All entries in the table below, the work function and maximum atomic spin moment of 12 films that contain iron, are results of calculations with LDA performed in SIESTA. All structures were first relaxed with PBEsol and then used as they were.

| crystal | crystal structure | film | work function (eV) | max. spin moment of an atom (μB) |
|---|---|---|---|---|
| FeCoNi2(110) | Pmmm | 6.0 Å | 5.15 | 2.7 |
| FeSe(10-10) | – | 10 Å, Se at the surface | 5.05 | 2.3 |
| FeCo(110) | CsCl type | 5.9 Å | 4.89 | 2.8 |
| Fe3Co(100) | Pmma | 7.9 Å | 4.85 | 2.8 |
| FeNi3(311) | Cu3Au type | 4.2 Å | 4.74 | 3.0 |
| MnFeNiPd(110) | Pmm2 | 8.5 Å | 4.74 | 3.8 |
| AlFe(110) | CsCl type | 10.3 Å | 4.62 | 1.7 |
| Fe3Sn(110) | Fm-3m | 6.3 Å | 4.61 | 2.5 |
| FeSi(001) | P2_13 | 8.8 Å | 4.61 | 1.6 |
| KFeCl3(001) | Pnma | 21.3 Å | 4.24 | 3.5 |
| NbFe2(10-10) | P6_3/mmc | 4.1 Å | 4.10 | 2.2 |
| Fe2Co(100) | Fmmm | 4.2 Å | 3.82 | 3.0 |

No clear connection between the maximum atomic spin moment and the work function emerges from these data.